VASP 6.6.1 was used with PBEsol to calculate the gap between filled and empty levels and maximum atomic spin moment of 8 bismuth-doped crystals. The table gives the results.

| crystal | crystal structure | defect | gap between filled and empty levels (eV) | max. spin moment of an atom (μB) |
|---|---|---|---|---|
| TiSiO4 | C2 | Bi-doped, cell of 36 atoms | 0.485 | 0.2 |
| KAlGeO4 | P31c | Bi-doped, cell of 42 atoms | 0.451 | 0.2 |
| Zn2SeS | R3m | Bi-doped, cell of 28 atoms | 0.122 | 0.3 |
| TiGeO3 | – | Bi-doped, sheet, cell of 30 atoms | 0.070 | 0.1 |
| BaSc2Se4O12 | P-1 | Bi-doped, cell of 38 atoms | 0.053 | 0.2 |
| MgCdTe2 | P-4m2 | Bi-doped, cell of 32 atoms | 0.000 | 0.2 |
| Cd2SeS | P3m1 | Bi-doped, cell of 36 atoms | 0.000 | 0.2 |
| CaTiGeO5 | C2/c | Bi-doped, cell of 32 atoms | 0.000 | 0.2 |

The table shows no clear relation between the gap between filled and empty levels and the maximum atomic spin moment.